## Worked example: minimum direct gaps for crystals of space group C2/c that contain oxygen

This exercise uses calculated data for 8 crystals of space group C2/c that contain oxygen. The table gives minimum direct gaps, obtained with LDA in VASP 6.6.1. All crystal structures had been optimized with PBEsol before the calculations. One column is not a calculated result. The mean atomic mass follows from the formula of each crystal.

| crystal | mean atomic mass (u) | minimum direct gap (eV) |
|---|---|---|
| SbO2 | 51 | 2.2 |
| Ge2SnO6 | 40 | 2.3 |
| NaVO3 | 24 | 3.2 |
| TaAlO4 | 45 | 3.3 |
| ScTaO4 | 48 | 3.8 |
| LaTaO4 | 64 | 4.1 |
| LuTaO4 | 70 | 4.1 |
| YTaO4 | 56 | 4.1 |

Compare any two crystals in the table. In most cases, the one with the higher mean atomic mass also has the larger minimum direct gap. An exception to the trend: SbO2 has a higher mean atomic mass than NaVO3 (51 u against 24 u), but a smaller minimum direct gap (2.2 eV against 3.2 eV). Some crystals here contain tantalum, namely 5 of them. Their minimum direct gap averages 3.9 eV. The rest average 2.6 eV.